The minimum direct gaps of 6 crystals of space group C2 that contain oxygen were obtained from r2SCAN+rVV10 calculations run in VASP 6.6.1, and the results are tabulated here. Structural relaxation had been done beforehand with PBE. The mean atomic mass was obtained from the formula of each crystal, not from the calculations.

| crystal | minimum direct gap (eV) | mean atomic mass (u) |
|---|---|---|
| LuYTa2O8 | 4.662 | 62.81 |
| LaYTa2O8 | 4.639 | 59.81 |
| YScTa2O8 | 4.369 | 51.98 |
| NaLiTaNbO6 | 4.332 | 39.98 |
| CdSi2SnO7 | 3.341 | 36.30 |
| TiGe2O6 | 4.612 | 32.12 |

No crystal in the table had a minimum direct gap above that of LuYTa2O8, which was 4.662 eV, or below that of CdSi2SnO7, which was 3.341 eV. Where the mean atomic mass was higher, the minimum direct gap was usually larger too. The tendency did not hold for NaLiTaNbO6 and TiGe2O6. NaLiTaNbO6 had a mean atomic mass of 39.98 u and a minimum direct gap of 4.332 eV, while TiGe2O6 had 32.12 u and 4.612 eV, so the higher mean atomic mass came with the smaller minimum direct gap. A mean minimum direct gap of 4.557 eV was found for the 3 crystals that contain yttrium, compared with 4.095 eV for the remaining ones.